# Calculated lattice parameter a and lattice parameter b across crystals of space group P-1 that contain sulfur

Calculations with PBE+D3(BJ) in GPAW supplied the lattice parameter a and lattice parameter b shown here for 6 crystals of space group P-1 that contain sulfur.

| crystal | a (Å) | b (Å) |
|---|---|---|
| As2S3 | 5.803 | 8.490 |
| Sb8Te10SeS | 8.384 | 8.392 |
| Ti2NbSnS8 | 6.567 | 6.571 |
| ReSeS | 6.455 | 6.556 |
| Sn3Se2S4 | 6.440 | 6.440 |
| Zr3Se2S4 | 6.341 | 6.342 |

In this set, knowing the lattice parameter b of a crystal says little about its lattice parameter a. At 8.384 Å, the lattice parameter a of Sb8Te10SeS is the largest listed. As2S3 sits at the other end with 5.803 Å.